Volume per atom, Young's modulus, formation energy and bulk modulus of crystals that contain germanium

The following table gives calculated volume per atom, Young's modulus, formation energy and bulk modulus for 11 crystals that contain germanium. The calculations used PET-OMAD-S and were carried out with UPET 0.3.1.

| crystal | structure | volume per atom (Å³) | Young's modulus (GPa) | formation energy (eV/atom) | bulk modulus (GPa) |
|---|---|---|---|---|---|
| IrMoGe2 | P2_1 | 14.800 | 194.85 | -0.2247 | 183.2 |
| V4Si3Ge | Pmmm | 12.925 | 198.28 | -0.3258 | 166.2 |
| LiSiGeN3 | Cm | 10.403 | 240.31 | -0.8696 | 137.9 |
| HfVSiGe | Pmm2 | 15.558 | 117.94 | -0.3296 | 135.6 |
| Si2GeSn | Fmm2 | 25.253 | 72.81 | 0.1696 | 61.4 |
| Cd4Ge4As3P5 | Cm | 23.797 | 49.25 | 0.0355 | 59.6 |
| GePb2C | Pmn2_1 | 24.104 | 62.56 | 0.9648 | 56.0 |
| GeSn | wurtzite | 28.498 | 62.28 | 0.0367 | 47.4 |
| Ba2Ge5Sn | Amm2 | 25.734 | 51.06 | -0.4110 | 36.4 |
| Ba3Ge2Pb7 | C2/m | 31.193 | 34.73 | -0.3597 | 30.6 |
| GeSnS4 | I-4 | 25.526 | 24.91 | -0.3313 | 16.6 |

Crystals with a higher Young's modulus tend to have a higher bulk modulus as well, although the relation is not strict. One case that departs from this is LiSiGeN3, whose Young's modulus of 240.31 GPa exceeds the 194.85 GPa of IrMoGe2, while its bulk modulus of 137.9 GPa is lower than the 183.2 GPa of IrMoGe2. A second departure from the tendency appears in the comparison of GeSn with Cd4Ge4As3P5. Here GeSn has the higher Young's modulus (62.28 GPa versus 49.25 GPa), whereas its bulk modulus, 47.4 GPa, is lower than the 59.6 GPa computed for Cd4Ge4As3P5. Averaged over the 4 crystals that contain tin, the bulk modulus is 40.5 GPa, while the remaining crystals average 109.9 GPa.